## Table of band gaps for crystals that contain nitrogen

The following band gaps of 10 crystals that contain nitrogen come from calculations I ran in PySCF 2.15.1 with PW91. Before these calculations, I relaxed all structures with PBE. Unlike the other columns, the mean atomic mass is fixed by the formula.

| crystal | band gap (eV) | mean atomic mass (u) |
|---|---|---|
| ScGaN2 (P4/mmm) | 0.0 | 36 |
| GaN (wurtzite) | 1.7 | 42 |
| Ta2Nb2CN3 (P-6m2) | 0.0 | 75 |
| B4PN3 (P-43m) | 1.8 | 15 |
| Ta2Nb3N5 (P-6m2) | 0.0 | 71 |
| TiNbVN3 (P3m1) | 0.0 | 39 |
| LiNO3 (R-3c) | 3.0 | 14 |
| GaAlN2 (P4/mmm) | 0.8 | 31 |
| ScAlN2 (P4/mmm) | 0.7 | 25 |
| ScInN2 (P4/mmm) | 0.3 | 47 |

Down the group, the band gap shows no steady trend: ScAlN2 0.7 eV, ScGaN2 0.0 eV, ScInN2 0.3 eV. As a rule, a larger band gap goes with a lower mean atomic mass here, with some exceptions. The tendency does not hold for ScInN2 and ScGaN2. Although ScInN2 has the larger band gap, 0.3 eV compared with 0.0 eV, its mean atomic mass of 47 u is higher than the 36 u of ScGaN2. The 3 crystals that contain niobium have a mean band gap of 0.0 eV, against 1.2 eV for the others. With PW91, calculated band gaps usually come out smaller than the measured values.